For 12 crystals that contain calcium, the mean nearest-neighbour distance, formation energy and density were calculated with PBE, using VASP. The results are gathered in the table below. The column with the mean atomic mass is not calculated. Its values follow from the formula of each crystal.

| crystal | structure | mean nearest-neighbour distance (Å) | mean atomic mass (u) | formation energy (eV/atom) | density (g/cm³) |
|---|---|---|---|---|---|
| CaAl8InCo2 | Cmmm | 2.54 | 41 | −0.2915 | 3.7 |
| Ca2TiPbO6 | Fm-3m | 2.15 | 43 | −2.2588 | 5.3 |
| CaHfTiPbO6 | P-42c | 2.11 | 57 | −2.8275 | 7.4 |
| BaCaSn2O6 | Fm-3m | 2.23 | 51 | −2.1250 | 6.0 |
| Ca2ScBiO6 | P4/mmm | 2.18 | 43 | −2.2353 | 5.0 |
| SrCaF4 | R-3m | 2.41 | 34 | −3.9242 | 3.7 |
| CaNi5 | P6/mmm | 2.50 | 56 | −0.1111 | 6.7 |
| Ca3LaGe8 | P-4m2 | 2.71 | 70 | −0.4664 | 4.8 |
| Ca2In2SbAs | P4mm | 2.88 | 84 | −0.5352 | 4.7 |
| CaAl2 | cubic Laves | 3.00 | 31 | −0.3332 | 2.4 |
| BaCaRu2O6 | Imm2 | 2.11 | 48 | −1.7515 | 6.3 |
| CaLi10Cd | P6/mmm | 2.92 | 18 | 0.0434 | 1.4 |

If we compare the density with the mean nearest-neighbour distance, we see a general tendency for a higher density to come with a smaller mean nearest-neighbour distance. An exception is CaNi5. Its density (6.7 g/cm³) is higher than that of Ca2TiPbO6 (5.3 g/cm³), while its mean nearest-neighbour distance (2.50 Å) is larger than that of Ca2TiPbO6 (2.15 Å).